# Mean nearest-neighbour distance and maximum zone-centre phonon frequency without LO shift calculated for crystals that contain antimony

The 15 crystals that contain antimony in the table below were treated with SevenNet-0 in SevenNet 0.13.0, and their calculated mean nearest-neighbour distance and maximum zone-centre phonon frequency without LO shift are listed.

```
crystal             mean nearest-neighbour distance (Å)  max. phonon at Γ, no LO shift (cm⁻¹)
Cu5HgSbO6 (P-31c)                                1.9774                                   537
ThSbTe (P4/nmm)                                  3.2367                                   122
Ga8Sb3As2P3 (Pm)                                 2.4543                                   316
LiZr2SbO6 (P4/mmm)                               2.2234                                   763
Ba2MnReSb4 (I-4m2)                               3.0251                                   174
Ca2SbPS6 (Fm-3m)                                 2.5458                                   409
GaSbN2 (P3m1)                                    2.0294                                   590
GeSb2Te3S (Imm2)                                 2.7791                                   200
Ga3In3SbAs5 (Pm)                                 2.5693                                   212
ScGeSbSe4 (I-4m2)                                2.7647                                   160
CsSb2Se6 (Fd-3m)                                 2.8109                                   162
Al2Ga3InSb6 (P3m1)                               2.7065                                   279
Ga3InSbAs3 (Amm2)                                2.5353                                   211
Ga3SbP4 (R3m)                                    2.4165                                   336
Cu5Au3Sb8 (P-3m1)                                2.7002                                   195
```

- In general, the mean nearest-neighbour distance tends to be smaller where the maximum zone-centre phonon frequency without LO shift is higher.
- The comparison of LiZr2SbO6 with Cu5HgSbO6 runs counter to this trend. Although LiZr2SbO6 has the higher maximum zone-centre phonon frequency without LO shift of the two (763 cm⁻¹ against 537 cm⁻¹), its mean nearest-neighbour distance is larger (2.2234 Å against 1.9774 Å).
- Another departure from the tendency concerns Ba2MnReSb4 and ScGeSbSe4, with maximum zone-centre phonon frequency without LO shift values of 174 cm⁻¹ and 160 cm⁻¹ and mean nearest-neighbour distance values of 3.0251 Å and 2.7647 Å, respectively, so that the higher maximum zone-centre phonon frequency without LO shift is here accompanied by the larger mean nearest-neighbour distance.